The Debye temperature and elastic constant C11 shown below for 13 crystals of three elements were calculated with r2SCAN, with every run done in the unnamed plane-wave code.

| crystal | elastic Debye temperature (K) | C11 (GPa) |
|---|---|---|
| TaNbN2 (P-6m2) | 683.5 | 642.74 |
| SrHfO3 (cubic perovskite) | 518.7 | 367.30 |
| ZrTaGe2 (R-3m) | 337.5 | 224.64 |
| ThPd2Ge2 (I4/mmm) | 272.7 | 193.23 |
| SrCeO3 (P3m1) | 318.4 | 188.24 |
| TiAl2Ag (I-4m2) | 419.8 | 171.33 |
| TiAlCu2 (P4mm) | 396.7 | 168.96 |
| Al5InP6 (P31m) | 487.5 | 155.18 |
| Mg3InC (Pm-3m) | 430.1 | 122.36 |
| Pb3SeS2 (P-3m1) | 220.7 | 94.95 |
| CdGeAs2 (I-42d) | 268.5 | 92.51 |
| Rb2SeBr6 (Fm-3m) | 141.2 | 21.07 |
| Cs2SnCl6 (Fm-3m) | 143.2 | 18.21 |

The Debye temperature ranges from 141.2 K for Rb2SeBr6 to 683.5 K for TaNbN2. Where the elastic constant C11 is higher, the Debye temperature is usually higher too. The trend has exceptions. ThPd2Ge2 has a higher elastic constant C11 than Mg3InC (193.23 GPa against 122.36 GPa), yet its Debye temperature, 272.7 K, is lower than that of Mg3InC, 430.1 K.